For 9 crystals of space group P3m1, the table reports the mean nearest-neighbour distance, maximum zone-centre phonon frequency without LO shift, formation energy and density as calculated with PET-OMat-S in UPET.

\begin{tabular}{lrrrr}
\hline
crystal & mean nearest-neighbour distance (Å) & max. phonon at Γ, no LO shift (cm⁻¹) & formation energy (eV/atom) & density (g/cm³) \\
\hline
TaSiGe2 & 2.44 & 353 & 0.573 & 6.45 \\
LaZnAuSb2 & 2.81 & 167 & -0.582 & 7.52 \\
NiCuMo & 2.56 & 253 & 0.186 & 9.26 \\
MgCd5Se4S2 & 2.62 & 289 & -0.731 & 4.75 \\
Co5Ni4Pt & 2.47 & 289 & 0.033 & 10.46 \\
CoNiPd2 & 2.53 & 281 & 0.053 & 10.32 \\
CuAgAuSn & 2.64 & 206 & 0.029 & 9.98 \\
Zn2Pb2TeS3 & 2.61 & 266 & -0.468 & 5.50 \\
HgZnTe2 & 2.73 & 161 & -0.295 & 6.53 \\
\hline
\end{tabular}

- At 0.573 eV/atom, the formation energy of TaSiGe2 is the highest in the table. The lowest formation energy belongs to MgCd5Se4S2, with -0.731 eV/atom.
- Crystals with a larger mean nearest-neighbour distance tend to have a lower formation energy, though not in every case.
- Against the trend, the formation energy of NiCuMo is higher than that of Co5Ni4Pt, 0.186 eV/atom against 0.033 eV/atom, although its mean nearest-neighbour distance is larger, 2.56 Å against 2.47 Å.
- A mean formation energy of -0.448 eV/atom holds for the 3 crystals that contain zinc, against 0.024 eV/atom for the rest.